Crystals of four elements: density and volume per atom

Here are 10 crystals of four elements with their density and volume per atom. The values were calculated with r2SCAN, using VASP 6.6.1. The mean atomic mass is not a result of the calculations. It follows directly from the formula.

| crystal | structure | mean atomic mass (u) | density (g/cm³) | volume per atom (Å³) |
|---|---|---|---|---|
| TiVW2O8 | Cmm2 | 49.54 | 7.7 | 10.665 |
| TiVW2N2 | C222 | 82.42 | 11.9 | 11.527 |
| ScAl2InN4 | P3m1 | 33.72 | 4.4 | 12.685 |
| Mn4Co8PbSb3 | Pm-3m | 78.98 | 9.7 | 13.462 |
| HfIn2SiO7 | Cm | 49.84 | 6.1 | 13.526 |
| MgZrInIr | F-43m | 105.64 | 9.8 | 17.947 |
| InCuSeS | I2_12_12_1 | 72.35 | 5.3 | 22.831 |
| In3SbAsN | Cm | 92.52 | 6.1 | 25.378 |
| ZnPbTeS | P4/mmm | 108.06 | 7.0 | 25.681 |
| AlGaIn2Te4 | I-42m | 104.59 | 5.6 | 31.119 |

The volume per atom is largest for AlGaIn2Te4 (31.119 Å³) and smallest for TiVW2O8 (10.665 Å³). As a rough guide, the crystals whose volume per atom is larger are mostly also the ones whose mean atomic mass is higher. An example that does not fit is HfIn2SiO7, whose volume per atom of 13.526 Å³ is larger than the 11.527 Å³ of TiVW2N2, while its mean atomic mass, at 49.84 u, is lower than the 82.42 u of TiVW2N2. Likewise, In3SbAsN has a larger volume per atom than MgZrInIr (25.378 Å³ and 17.947 Å³), but the mean atomic mass of In3SbAsN is lower than that of MgZrInIr, with 92.52 u against 105.64 u.